## Table: distance to the site's neighbours and change in volume per atom for molybdenum-doped crystals

For 13 molybdenum-doped crystals I calculated the distance to the site's neighbours and change in volume per atom with PET-OMat-S+D3(BJ), using UPET, and the following table sets out the results.

```json
[
  {"crystal": "LuScTa2O8", "crystal structure": "P2", "defect": "Mo-doped, cell of 24 atoms", "mean distance to neighbours (Å)": 2.0004, "change in volume (%)": -0.3},
  {"crystal": "BaSi2", "crystal structure": "Pnma", "defect": "Mo-doped, cell of 24 atoms", "mean distance to neighbours (Å)": 2.4962, "change in volume (%)": -4.8},
  {"crystal": "WSeS", "crystal structure": "P3m1", "defect": "Mo-doped, cell of 36 atoms", "mean distance to neighbours (Å)": 2.4175, "change in volume (%)": 0.0},
  {"crystal": "Ge", "crystal structure": "diamond", "defect": "Mo-doped, cell of 54 atoms", "mean distance to neighbours (Å)": 2.4737, "change in volume (%)": 0.2},
  {"crystal": "LuYTa2O8", "crystal structure": "C2", "defect": "Mo-doped, cell of 24 atoms", "mean distance to neighbours (Å)": 1.9029, "change in volume (%)": -0.2},
  {"crystal": "TaP", "crystal structure": "I4_1md", "defect": "Mo-doped, cell of 36 atoms", "mean distance to neighbours (Å)": 2.4902, "change in volume (%)": -0.5},
  {"crystal": "CsLiTeO4", "crystal structure": "I-4", "defect": "Mo-doped, cell of 28 atoms", "mean distance to neighbours (Å)": 1.7741, "change in volume (%)": -0.2},
  {"crystal": "Li2TaNbO6", "crystal structure": "R3", "defect": "Mo-doped, cell of 40 atoms", "mean distance to neighbours (Å)": 1.9866, "change in volume (%)": -0.5},
  {"crystal": "K2NbBiO6", "crystal structure": "Fm-3m", "defect": "Mo-doped, cell of 40 atoms", "mean distance to neighbours (Å)": 1.9712, "change in volume (%)": 0.2},
  {"crystal": "W2TeSeS2", "crystal structure": "P3m1", "defect": "Mo-doped, cell of 24 atoms", "mean distance to neighbours (Å)": 2.5594, "change in volume (%)": -0.1},
  {"crystal": "ZrO2", "crystal structure": "P2_1/c", "defect": "Mo-doped, cell of 24 atoms", "mean distance to neighbours (Å)": 2.1336, "change in volume (%)": 0.0},
  {"crystal": "LiTa2AgO6", "crystal structure": "R3", "defect": "Mo-doped, cell of 40 atoms", "mean distance to neighbours (Å)": 1.9902, "change in volume (%)": -0.3},
  {"crystal": "WTeSe", "crystal structure": "P6_3mc", "defect": "Mo-doped, −1.5% biaxial strain in the (0001) plane, cell of 24 atoms", "mean distance to neighbours (Å)": 2.6206, "change in volume (%)": -0.2}
]
```

The distance to the site's neighbours ranges from 1.7741 Å for Mo-doped CsLiTeO4 up to 2.6206 Å for Mo-doped WTeSe. Knowing the change in volume per atom of a crystal in this table tells us little about its distance to the site's neighbours. If I average the distance to the site's neighbours over the 7 crystals that contain oxygen, I get 1.9656 Å. For the rest the mean is 2.5096 Å.